The table below covers 9 crystals of four elements. The effective hole mass, effective electron mass and band gap in it were calculated with LAK, using VASP. We took the structures as relaxed with r2SCAN and then ran the calculations on them. The mean atomic mass column is just worked out from the formula of each crystal.

```
crystal     structure  hole mass (mₑ)  mean atomic mass (u)  electron mass (mₑ)  band gap (eV)
ZrHf2GeO8        Cmmm            2.05                  54.1                0.78            3.2
Lu2TaNbO8          P2            1.81                  62.6                4.03            4.1
BaSr2Ti3O9      P-3m1            1.19                  40.0                0.65            2.4
SrZrAl2O6       I-42m            1.03                  32.9                1.24            3.3
Sc2AlGa2N5        R3m            0.78                  32.6                0.55            2.0
Mg2SiGeSe6         R3            0.55                  62.3                0.39            0.9
AlGaIn3P5         R3m            0.28                  59.6                0.17            1.6
AlGaSbAs           Cm            0.17                  73.3                0.10            0.5
AlGa3InSb5        R3m            0.11                  96.0                0.04            0.4
```

The effective hole mass spans from 0.11 mₑ for AlGa3InSb5 up to 2.05 mₑ for ZrHf2GeO8. A crystal with a larger effective electron mass here usually also has a larger effective hole mass, though it isn't a strict rule.

Against the trend, Lu2TaNbO8 has a larger effective electron mass than ZrHf2GeO8, 4.03 mₑ against 0.78 mₑ, and an effective hole mass that is smaller, 1.81 mₑ against 2.05 mₑ. Take the 4 crystals that contain oxygen. Their mean effective hole mass is 1.52 mₑ. For the remaining crystals it's 0.38 mₑ.